# A table of maximum zone-centre phonon frequency without LO shift and density for crystals that contain calcium

The table lists the maximum zone-centre phonon frequency without LO shift and density of 9 crystals that contain calcium, all calculated with PBEsol in CP2K.

```
crystal     structure  max. phonon at Γ, no LO shift (cm⁻¹)  density (g/cm³)
CaYGeH          P-6m2                                  1192            3.799
CaGaSiH          P3m1                                  1115            3.462
CaScGeH         P-6m2                                  1058            3.438
Ca2GeO4        P6_3mc                                   912            3.425
Ca2ZnMoO6        I4/m                                   808            4.786
CaFe2As2       I4/mmm                                   328            6.276
CaIr2As2       I4/mmm                                   270           10.098
CaIn3      Cu3Au type                                   185            6.318
CaCu4Sb12        Im-3                                   182            6.743
```

The maximum zone-centre phonon frequency without LO shift and the density largely run against each other: a higher maximum zone-centre phonon frequency without LO shift usually comes with a lower density. CaYGeH and Ca2GeO4 provide a counterexample. The maximum zone-centre phonon frequency without LO shift of CaYGeH is higher (1192 cm⁻¹ against 912 cm⁻¹), but the density of CaYGeH is higher (3.799 g/cm³ against 3.425 g/cm³). The mean density is 3.554 g/cm³ for the 3 crystals that contain germanium and 6.280 g/cm³ for those that do not. Among these crystals, Ca2GeO4 has the lowest density, 3.425 g/cm³, and CaIr2As2 the highest, 10.098 g/cm³.